Computed outward shift of the neighbours and maximum shift of a host atom of cadmium vacancies

I computed outward shift of the neighbours and maximum shift of a host atom for 9 cadmium vacancies with SevenNet-l3i5, using SevenNet. The results are in the table.

| crystal | crystal structure | defect | mean outward shift of neighbours (Å) | max. shift of a host atom (Å) |
|---|---|---|---|---|
| Cd4Te3Se | R3m | Cd vacancy (site 1 of 2), −3% biaxial strain in the (111) plane, cell of 31 atoms | -0.315 | 0.35 |
| MgCd5S6 | P3m1 | Cd vacancy (site 5 of 5), cell of 47 atoms | -0.117 | 0.17 |
| Na2SrCdSb2 | Pmc2_1 | Cd vacancy, cell of 23 atoms | 0.034 | 0.35 |
| MgCd2Te2S | I-4m2 | Cd vacancy, cell of 29 atoms | -0.133 | 0.35 |
| MgZnCd2O4 | Pm | Cd vacancy (site 1 of 2), cell of 31 atoms | 0.233 | 0.53 |
| CdO | rock salt | Cd vacancy, cell of 31 atoms | 0.152 | 0.15 |
| Cd3TeSeS | P3m1 | Cd vacancy (next to 3 S and 1 Te), cell of 35 atoms | 0.006 | 0.32 |
| CdSe | zinc blende | Cd vacancy, cell of 31 atoms | -0.243 | 0.24 |
| Cd6SeS5 | Cm | Cd vacancy (site 3 of 6), cell of 35 atoms | -0.099 | 0.26 |

In this table the maximum shift of a host atom does not follow the outward shift of the neighbours in any clear way. The maximum shift of a host atom ranges from 0.15 Å for the Cd vacancy in CdO to 0.53 Å for the Cd vacancy in MgZnCd2O4.